**Formation energy and volume per atom computed for crystals that contain molybdenum**

13 crystals that contain molybdenum were calculated with PBEsol in VASP 6.6.1. The table gives their formation energy and volume per atom. The column of mean atomic mass was taken from the formulas, not computed.

| crystal | formation energy (eV/atom) | mean atomic mass (u) | volume per atom (Å³) |
|---|---|---|---|
| Mo3Ge5Sn2 (I-4m2) | 0.544 | 88.84 | 22.98 |
| NiMo (P2/m) | 0.053 | 77.32 | 12.86 |
| W6Mo (Fmmm) | −0.008 | 171.28 | 15.67 |
| TaW2Mo3 (Cmm2) | −0.043 | 139.41 | 15.81 |
| TaNbMo2 (P4/mmm) | −0.161 | 116.44 | 16.30 |
| Al3Mo3SiGe2 (C2) | −0.361 | 60.24 | 14.55 |
| TaNbWMoAs8 (Cm) | −0.383 | 96.09 | 17.18 |
| TiW2MoSi8 (Cmmm) | −0.519 | 61.35 | 13.46 |
| Sr2TiMoTe6 (P-3m1) | −0.723 | 108.47 | 28.89 |
| Nb2MoCN2 (P3m1) | −0.928 | 53.63 | 10.52 |
| HfNb2Mo3N6 (P-62m) | −1.011 | 61.35 | 10.41 |
| IrMoO4 (P2_1/c) | −1.413 | 58.69 | 10.93 |
| CaTiMoO6 (P312) | −2.732 | 31.10 | 12.47 |

Mo3Ge5Sn2 has the highest formation energy in the table, 0.544 eV/atom, and CaTiMoO6 the lowest, −2.732 eV/atom. The formation energy and the mean atomic mass tend to increase together across the table. Compare Mo3Ge5Sn2 with TaW2Mo3: formation energy 0.544 eV/atom and −0.043 eV/atom, mean atomic mass 88.84 u and 139.41 u. Here the higher formation energy comes with the lower mean atomic mass. Averaged over the 3 crystals that contain titanium, the formation energy is −1.325 eV/atom. The remaining entries average −0.371 eV/atom.